Below are effective electron mass and minimum direct gap of 7 crystals that contain oxygen. We calculated them with GPAW with local orbitals at the LDA level. The crystal structures were relaxed beforehand with r2SCAN+D3(BJ). The mean atomic mass follows directly from each formula.

```
crystal	electron mass (mₑ)	mean atomic mass (u)	minimum direct gap (eV)
ZnSn5O6 (Pm)	0.41	62.91	1.661
MgSn3O4 (Pmm2)	0.43	55.55	1.910
MgSn5O6 (Pm)	0.43	59.49	1.832
H2O (P4_2nm)	0.44	6.00	5.548
H2SO4 (P2_12_12_1)	0.52	14.01	6.435
TeH2O4 (P2_12_12_1)	0.58	27.66	1.662
H2SeO4 (P2_12_12_1)	0.61	20.71	3.585
```

The largest effective electron mass in the table belongs to H2SeO4, at 0.61 mₑ. The smallest belongs to ZnSn5O6, at 0.41 mₑ. In this table, the mean atomic mass tends to drop as the effective electron mass rises. An example against the trend: TeH2O4 has an effective electron mass of 0.58 mₑ, H2O one of 0.44 mₑ. The mean atomic mass of TeH2O4 is 27.66 u, which is higher than 6.00 u for H2O. 3 crystals in the table contain tin. Their mean effective electron mass is 0.42 mₑ, compared with 0.54 mₑ for the remaining ones.